**Work function and density of states near the Fermi level of films with (001) faces**

For 10 films with (001) faces, the work function and density of states near the Fermi level were calculated with revPBE. The program used was PySCF. The table below shows the results. The structures used here are not relaxed with the same method. They were relaxed earlier with PBEsol.

| crystal | crystal structure | film | work function (eV) | DOS within 0.2 eV of the Fermi level (states/eV per atom) |
|---|---|---|---|---|
| SmS(001) | rock salt | 5.7 Å | 1.96 | 2.50 |
| Y(001) | fcc | 7.5 Å | 2.76 | 2.35 |
| Hf2Ta3C5(001) | – | 11 Å, Hf at the surface | 3.14 | 0.31 |
| TaC(001) | rock salt | 4.4 Å | 3.17 | 0.35 |
| ScN(001) | rock salt | 11.2 Å | 3.37 | 0.01 |
| LaAs(001) | rock salt | 15.3 Å | 3.49 | 0.07 |
| Ta(001) | Pm-3n | 5.9 Å | 3.50 | 1.73 |
| Al4Cu(001) | Immm | 14.0 Å | 3.86 | 0.42 |
| TaSi2(001) | I4/mmm | 12.2 Å | 4.23 | 0.32 |
| W2MoSi6(001) | Fmmm | 13.6 Å | 4.35 | 0.40 |

For these crystals, the density of states near the Fermi level and the work function are not related in any obvious way. SmS(001) has the highest density of states near the Fermi level, 2.50 states/eV per atom. ScN(001) has the lowest, 0.01 states/eV per atom.